**Table of crystals of space group P-6m2: mean nearest-neighbour distance and isotopically pure lattice thermal conductivity at 300 K**

Below, the mean nearest-neighbour distance and isotopically pure lattice thermal conductivity at 300 K of 8 crystals of space group P-6m2 are shown. These values were obtained from PET-MAD-S 1.6 calculations in UPET.

| crystal | mean nearest-neighbour distance (Å) | lattice thermal conductivity at 300 K, single isotopes (W/(m K)) |
|---|---|---|
| MgZnO2 | 2.003 | 31.64 |
| Sc3AlN4 | 2.095 | 26.10 |
| SiGe | 2.380 | 97.30 |
| KZnP | 2.709 | 7.88 |
| BaLiP | 2.837 | 4.12 |
| BaLiAs | 2.905 | 3.58 |
| KZnSb | 2.977 | 4.39 |
| BaLiBi | 3.135 | 3.75 |

Of all entries, the isotopically pure lattice thermal conductivity at 300 K of SiGe is highest (97.30 W/(m K)). That of BaLiAs is lowest (3.58 W/(m K)). When the crystals are compared, a larger mean nearest-neighbour distance is usually matched by a lower isotopically pure lattice thermal conductivity at 300 K. SiGe is an exception. Its mean nearest-neighbour distance is larger than that of MgZnO2 (2.380 Å against 2.003 Å). Yet its isotopically pure lattice thermal conductivity at 300 K, 97.30 W/(m K), is higher than that of MgZnO2, 31.64 W/(m K). Of these crystals, 3 contain lithium. Their mean isotopically pure lattice thermal conductivity at 300 K is 3.82 W/(m K). For the others, it is 33.46 W/(m K).